### Calculated Young's modulus, elastic constant C44 and elastic constant C11 for crystals of three elements

The table lists the Young's modulus, elastic constant C44 and elastic constant C11 of 14 crystals of three elements, calculated with PET-OMat-S in UPET 0.3.1.

```
crystal          structure  Young's modulus (GPa)  C44 (GPa)  C11 (GPa)
Al3Rh2Ru            P4/mmm                 278.14      107.7        341
TiTaO4             P-42_1m                 236.15       93.1        265
NiCuRu4              P-3m1                 286.10       89.7        428
Sc3In2N5              R-3m                 259.77       83.4        351
Ta3Nb4N7            I4/mmm                 283.65       54.6        472
AlCoCu                P3m1                 139.52       54.5        209
Lu2BiSb               R-3m                  74.96       42.9         92
GaMo4Te8             F-43m                  99.54       42.5        111
AlGa4Sb5               I-4                  74.25       37.9         81
Al6Ni2Ru             P-3m1                  97.21       33.4        163
LaBiS3                P3m1                  36.47       23.1         73
NaGaSe2              I-42d                  25.88       17.2         55
Zr6ZnNi               Pm-3                  68.76       14.0        166
CsCaCl3   cubic perovskite                  33.75       10.0         51
```

The Young's modulus and the elastic constant C11 broadly move together: crystals with a higher Young's modulus generally have a higher elastic constant C11. For Lu2BiSb and Zr6ZnNi the order is different: Lu2BiSb has the higher Young's modulus (74.96 GPa versus 68.76 GPa), while its elastic constant C11 (92 GPa) is lower than that of Zr6ZnNi (166 GPa). The highest elastic constant C11 belongs to Ta3Nb4N7 and the lowest elastic constant C11 to CsCaCl3.